For 14 crystals of space group P4/mmm we computed the Fermi velocity and density of states near the Fermi level at the LDA level in GPAW 26.7.0. The results are given in the following table. The geometries come from an earlier relaxation with PBEsol.

```
crystal  mean Fermi velocity (×10⁵ m/s)  DOS within 0.2 eV of the Fermi level (states/eV per atom)
HgPd                              10.03                                                       0.27
ZrNbN2                             8.23                                                       0.44
HfTaC2                             7.92                                                       0.27
HfMoC2                             6.59                                                       0.40
ZrMoC2                             6.27                                                       0.42
ZrVN2                              4.26                                                       0.77
Hf2NiRu                            4.09                                                       0.69
CdHgO2                             3.63                                                       0.17
CuAg2Rh                            3.63                                                       0.88
CdFeO2                             3.52                                                       0.55
FeNiPt2                            3.23                                                       0.97
Ga2FeCo                            2.65                                                       0.76
V2CoAu                             2.37                                                       1.42
NaCdO2                             2.01                                                       0.97
```

Crystals with a higher Fermi velocity tend to have a lower density of states near the Fermi level, though not in every case. One exception is ZrNbN2 compared with CdHgO2: ZrNbN2 has the higher Fermi velocity of the two (8.23 ×10⁵ m/s against 3.63 ×10⁵ m/s), yet its density of states near the Fermi level is higher (0.44 states/eV per atom against 0.17 states/eV per atom). Looking at the Fermi velocity, HgPd comes out on top with 10.03 ×10⁵ m/s, and NaCdO2 comes last with 2.01 ×10⁵ m/s. The 3 crystals that contain carbon have a mean Fermi velocity of 6.93 ×10⁵ m/s, compared with 4.33 ×10⁵ m/s for the others.